## Table of band gaps for crystals that contain selenium

The table lists the band gaps of 8 crystals that contain selenium, as calculated with r2SCAN+D3(BJ) in the unnamed plane-wave code. Prior to the calculations, each crystal structure had been relaxed with r2SCAN. The mean atomic mass is given by the formula of each crystal and does not come from the calculations.

<table>
<tr><th>crystal</th><th>structure</th><th>band gap (eV)</th><th>mean atomic mass (u)</th></tr>
<tr><td>Cd3SeS2</td><td>Imm2</td><td>1.305</td><td>80.1</td></tr>
<tr><td>Zn2Cd3Se2S3</td><td>R3m</td><td>1.213</td><td>72.2</td></tr>
<tr><td>Cd2Hg2Te3Se</td><td>R3m</td><td>0.000</td><td>136.0</td></tr>
<tr><td>Zr4HfSe10</td><td>Immm</td><td>0.000</td><td>88.9</td></tr>
<tr><td>RbTe2Se6</td><td>R-3m</td><td>0.000</td><td>90.5</td></tr>
<tr><td>Zn5Te4Se</td><td>R3m</td><td>1.178</td><td>91.6</td></tr>
<tr><td>LiGaSiSe4</td><td>I-4</td><td>3.122</td><td>60.1</td></tr>
<tr><td>ZnCdSeS</td><td>R3m</td><td>1.066</td><td>72.2</td></tr>
</table>

- In most cases, the crystals with a larger band gap are those with a lower mean atomic mass.
- The tendency does not hold for every pair. For Zn5Te4Se, the band gap is larger than for Zr4HfSe10 (1.178 eV and 0.000 eV), but the mean atomic mass is higher (91.6 u and 88.9 u).
- The mean band gap is 0.393 eV for the 3 crystals that contain tellurium and 1.341 eV for the others.